## Data: change in volume per atom, maximum atomic spin moment, distance to the site's neighbours and gap between filled and empty levels of point defects in crystals that contain copper

The following 10 point defects in crystals that contain copper are listed with their change in volume per atom, maximum atomic spin moment, distance to the site's neighbours and gap between filled and empty levels, as calculated in the unnamed code with r2SCAN.

| crystal | crystal structure | defect | change in volume (%) | max. spin moment of an atom (μB) | mean distance to neighbours (Å) | gap between filled and empty levels (eV) |
|---|---|---|---|---|---|---|
| Cu3N | ReO3 type | 11.1% Si | 3.696 | 0.140 | 2.2148 | 0.00 |
| InCuSe2 | I-42d | 25% Fe | 1.118 | 2.900 | 2.4403 | 0.00 |
| Cu2ZnSnSe4 | I-4 | Ni-doped, cell of 40 atoms | −2.169 | 1.262 | 2.3549 | 0.00 |
| CuPb2TeO6 | I4/m | F-doped, cell of 50 atoms | 3.400 | 0.653 | 2.2146 | 0.00 |
| CdCuAgSiTe4 | I-4 | Bi-doped, cell of 40 atoms | 2.502 | 0.092 | 2.9518 | 0.03 |
| BaCu3O4 | Cmmm | Ag-doped, cell of 32 atoms | 1.313 | 0.575 | 2.0871 | 0.18 |
| Cu3PSe4 | Pmn2_1 | Co-doped, cell of 32 atoms | −0.035 | 1.858 | 2.3747 | 0.21 |
| Cu2SiS3 | Cc | 12.5% V | 0.528 | 1.303 | 2.2628 | 0.21 |
| CuBC4N4 | P-43m | Pb-doped, cell of 40 atoms | 4.800 | 0.188 | 2.5636 | 0.93 |
| GaCuW2O8 | P2 | 12.5% N | 1.944 | 0.649 | 1.9051 | 1.02 |

Distance to the site's neighbours and gap between filled and empty levels show no clear relation in this table.